## Table of change in volume per atom and maximum gap near the Fermi level across point defects in crystals that contain oxygen

This memo covers 9 point defects in crystals that contain oxygen. Their change in volume per atom and maximum gap near the Fermi level come from rSCAN calculations run in VASP 6.6.1 and are given in the table that follows.

| crystal | crystal structure | defect | change in volume (%) | max. gap near the Fermi level (eV) |
|---|---|---|---|---|
| ZrO2 | I4_1/amd | 25% F | -0.48 | 3.23 |
| Sr2CaO3 | P-3m1 | 16.7% N, −2.4% biaxial strain in the (0001) plane | 1.94 | 1.58 |
| ZrTiPb2O6 | I4mm | 16.7% N | 1.96 | 1.25 |
| TiO2 | rutile | 12.5% In, +1.2% biaxial strain in the (001) plane | 2.02 | 2.30 |
| HfGeO4 | P6_3mc | Bi-doped, cell of 36 atoms | 3.57 | 3.38 |
| Mg3GaInO6 | R3m | P-doped, cell of 33 atoms | 4.63 | 1.18 |
| SiO2 | rutile | 25% Se | 12.00 | 2.33 |
| LiVO3 | R-3 | 25% Pb | 14.11 | 1.62 |
| MgO | rock salt | 12.5% Bi | 15.73 | 3.25 |

Of the crystals listed, Bi-doped HfGeO4 has the largest maximum gap near the Fermi level (3.38 eV) and P-doped Mg3GaInO6 has the smallest maximum gap near the Fermi level (1.18 eV). Knowing the maximum gap near the Fermi level of a crystal in this set does not tell you much about its change in volume per atom.